Calculated volume per atom, bulk modulus and shear modulus for 10 crystals of space group P4/mmm that contain aluminium are given in the table. The calculations used PET-MAD-S 1.6 as implemented in UPET. The mean atomic mass requires no calculation beyond the formula itself.

```
crystal,mean atomic mass (u),volume per atom (Å³),bulk modulus (GPa),shear modulus (GPa)
Ti4Al5Ag,43.4,16.11,107,57.55
Al2CoRu,53.5,12.40,202,133.11
YAlN2,36.0,12.05,175,139.39
VZn2Al,52.2,13.69,120,76.21
ZrAl,59.1,19.21,104,54.18
LuAlIn2,107.9,21.64,65,35.36
YAlIn2,86.4,22.63,61,38.17
InAlN2,42.5,10.63,223,144.89
Sc2AlGaP4,38.8,18.14,94,53.22
Sc2AlGaSb4,84.2,25.12,64,24.22
```

The volume per atom and the shear modulus broadly move in opposite directions. Crystals with a larger volume per atom mostly have a lower shear modulus. One departure from the trend: ZrAl has a larger volume per atom than Sc2AlGaP4 (19.21 Å³ versus 18.14 Å³), while its shear modulus is higher (54.18 GPa versus 53.22 GPa). Sc2AlGaSb4 shows the lowest shear modulus (24.22 GPa), and InAlN2 the highest (144.89 GPa).